A table of point defects in crystals that contain lutetium with their density of states near the Fermi level, outward shift of the neighbours and maximum shift of a host atom

For 9 point defects in crystals that contain lutetium, the density of states near the Fermi level, outward shift of the neighbours and maximum shift of a host atom were calculated with PBEsol, using VASP, and are collected in the table that follows.

```
crystal,crystal structure,defect,DOS within 0.4 eV of the Fermi level (states/eV per atom),mean outward shift of neighbours (Å),max. shift of a host atom (Å)
LuCu5,I-4m2,"Cu vacancy (16-fold site), −2% biaxial strain in the (001) plane, cell of 23 atoms",0.5,0.017,0.04
Lu2Pd2Pb,P4/mbm,"Pd vacancy, cell of 29 atoms",0.5,-0.037,0.11
LuGa3,Cu3Au type,"Lu-on-Ga antisite, cell of 32 atoms",0.4,0.053,0.14
LuZnCuAs2,P3m1,"Zn vacancy, cell of 29 atoms",0.2,-0.124,0.14
Lu2AgIrBi2,R3m,"Ir vacancy, cell of 23 atoms",0.2,-0.043,0.16
Sr2Lu2P2C,P-6m2,"C-on-P antisite, −0.75% biaxial strain in the (0001) plane, cell of 28 atoms",0.5,-0.040,0.17
LuNi2Si2,I4/mmm,"Ni vacancy, −1% biaxial strain in the (001) plane, cell of 24 atoms",0.6,-0.199,0.20
LuMgGa3In3,P-4m2,"Mg vacancy, cell of 31 atoms",0.5,-0.080,0.22
LuAlNiRe,F-43m,"Ni-on-Lu antisite, cell of 32 atoms",0.8,-0.181,0.28
```

The maximum shift of a host atom and the outward shift of the neighbours tend to move in opposite directions: where the maximum shift of a host atom is larger, the outward shift of the neighbours is mostly smaller. Consider, as a counterexample, the C-on-P antisite in Sr2Lu2P2C and the Zn vacancy in LuZnCuAs2. The maximum shift of a host atom is 0.17 Å for the C-on-P antisite in Sr2Lu2P2C and 0.14 Å for the Zn vacancy in LuZnCuAs2, whereas the outward shift of the neighbours is −0.040 Å and −0.124 Å, so the outward shift of the neighbours of the C-on-P antisite in Sr2Lu2P2C is larger despite its larger maximum shift of a host atom. The largest outward shift of the neighbours in the table belongs to the Lu-on-Ga antisite in LuGa3 (0.053 Å), the smallest to the Ni vacancy in LuNi2Si2 (−0.199 Å).